### How point defects in crystals that contain aluminium compare in outward shift of the neighbours and maximum shift of a host atom

For 17 point defects in crystals that contain aluminium, we calculated the outward shift of the neighbours and maximum shift of a host atom. The calculations used PBEsol and were carried out in the unnamed code.

```
crystal         crystal structure                                                       defect  mean outward shift of neighbours (Å)  max. shift of a host atom (Å)
AlP                   zinc blende                                  P vacancy, cell of 53 atoms                                -0.166                           0.17
TaNbAl6                      Cmmm                          Nb-on-Ta antisite, cell of 32 atoms                                 0.001                           0.00
Al5GaSb6                       Cm                   Sb vacancy (site 4 of 6), cell of 35 atoms                                -0.416                           0.86
GaAlN2                         Cm                    N vacancy (site 4 of 6), cell of 35 atoms                                -0.006                           0.06
AlGa3In2As6                    Cm            Ga-on-In antisite (site 1 of 2), cell of 36 atoms                                -0.135                           0.15
Al2AsP                       P3m1                   As vacancy (site 2 of 3), cell of 47 atoms                                -0.249                           0.51
GaAlSb2                      P3m1                                 Ga vacancy, cell of 35 atoms                                -0.281                           0.41
Ti4Al2WC3                     R3m             W-on-Ti antisite (site 3 of 4), cell of 40 atoms                                -0.006                           0.03
AlGa2Sb3                     P3m1            Ga-on-Sb antisite (site 1 of 6), cell of 36 atoms                                -0.169                           0.17
Al5Ga2Sb2As5                  R3m            Sb-on-Al antisite (site 3 of 5), cell of 42 atoms                                 0.272                           0.31
AlGaCu2Se4                    I-4                                 Ga vacancy, cell of 39 atoms                                -0.177                           0.18
Al4CdP4Se                     R3m             P-on-Al antisite (site 1 of 4), cell of 40 atoms                                -0.042                           0.14
Al6Cu5Rh                     Pmmm  Rh-on-Cu antisite (next to 8 Al and 6 Cu), cell of 24 atoms                                 0.003                           0.04
TiAlRu2                    P4/mmm                          Ru-on-Al antisite, cell of 32 atoms                                -0.009                           0.05
AlGa10InAs2P10                 P1                   P vacancy (site 6 of 10), cell of 23 atoms                                -0.190                           0.59
Sc3AlN4                      R-3m                                 Al vacancy, cell of 31 atoms                                 0.119                           0.12
TbAl4                        Imma                   Al vacancy (6-fold site), cell of 29 atoms                                -0.152                           0.15
```

As a rule, the outward shift of the neighbours is smaller where the maximum shift of a host atom is larger. The tendency does not hold for the Sb-on-Al antisite in Al5Ga2Sb2As5 and the P-on-Al antisite in Al4CdP4Se. Of the two, the Sb-on-Al antisite in Al5Ga2Sb2As5 has the larger maximum shift of a host atom, at 0.31 Å compared with 0.14 Å. But its outward shift of the neighbours of 0.272 Å is larger than the -0.042 Å of the P-on-Al antisite in Al4CdP4Se. A similar case involves the Al vacancy in Sc3AlN4 and the W-on-Ti antisite in Ti4Al2WC3. Here the Al vacancy in Sc3AlN4 has the larger maximum shift of a host atom of the two, 0.12 Å compared with 0.03 Å. But its outward shift of the neighbours, 0.119 Å, is larger than the -0.006 Å found for the W-on-Ti antisite in Ti4Al2WC3. Among the crystals, 4 contain antimony. Their mean maximum shift of a host atom is 0.44 Å, compared with 0.17 Å for the others.